# Density of states near the Fermi level and work function computed for films with (10-10) faces

The table lists the density of states near the Fermi level and work function of 9 films with (10-10) faces, calculated with optB88-vdW in CP2K 2026.2. All structures had been relaxed beforehand with PBE.

```
crystal	crystal structure	film	DOS within 0.2 eV of the Fermi level (states/eV per atom)	work function (eV)
Ti2CN(10-10)	P-3m1	10.4 Å	0.576	3.3
NbN(10-10)	NiAs type	7.7 Å	0.455	3.7
ZrHf2CN2(10-10)	P-3m1	11.3 Å	0.280	4.0
Ti2NbCN2(10-10)	P-3m1	10.6 Å	0.440	4.1
Ti3CN2(10-10)	P-3m1	10.5 Å	0.401	4.1
TaMoN2(10-10)	P-3m1	10.0 Å	0.414	4.5
HfTaC2(10-10)	R-3m	5.6 Å	0.551	4.5
PtSb2(10-10)	P-3m1	3.5 Å	1.032	4.9
ZrTa2N3(10-10)	P-62m	18.3 Å	0.350	5.1
```

In this table the density of states near the Fermi level and the work function show no clear relation. The density of states near the Fermi level is highest for PtSb2(10-10), at 1.032 states/eV per atom, and lowest for ZrHf2CN2(10-10), at 0.280 states/eV per atom.